Films with (010) faces and their calculated ionisation energy, band gap and surface energy

Each of the 7 films with (010) faces in the table was calculated with LDA using GPAW 26.7.0, and the columns give their ionisation energy, band gap and surface energy.

| crystal | crystal structure | film | ionisation energy (eV) | band gap (eV) | surface energy (J/m²) |
|---|---|---|---|---|---|
| AlInCu2O4(010) | C2/m | 7.5 Å | 4.87 | 0.342 | 1.1 |
| Ta2O5(010) | Cmmm | 12.9 Å | 5.90 | 0.861 | 0.9 |
| GaAlAs2(010) | Cm | 7.9 Å | 5.57 | 1.515 | 0.8 |
| NbAlO4(010) | Cmmm | 12.9 Å | 7.34 | 1.532 | 0.6 |
| La2S3(010) | Pnma | 8.2 Å | 5.11 | 1.550 | 1.1 |
| ZrHfO4(010) | Pmmn | 7.1 Å | 6.07 | 3.506 | 1.4 |
| SiO2(010) | Cc | 4.3 Å | 8.58 | 5.475 | 0.6 |

If the crystals are compared in pairs, the one with the larger band gap mostly has the higher ionisation energy too. La2S3(010) and Ta2O5(010) go against this trend. La2S3(010) has the larger band gap of the two (1.550 eV against 0.861 eV), yet its ionisation energy, 5.11 eV, is lower than that of Ta2O5(010), 5.90 eV. With 1.515 eV and 1.532 eV, GaAlAs2(010) and NbAlO4(010) are close in band gap, yet their ionisation energy is 5.57 eV and 7.34 eV respectively.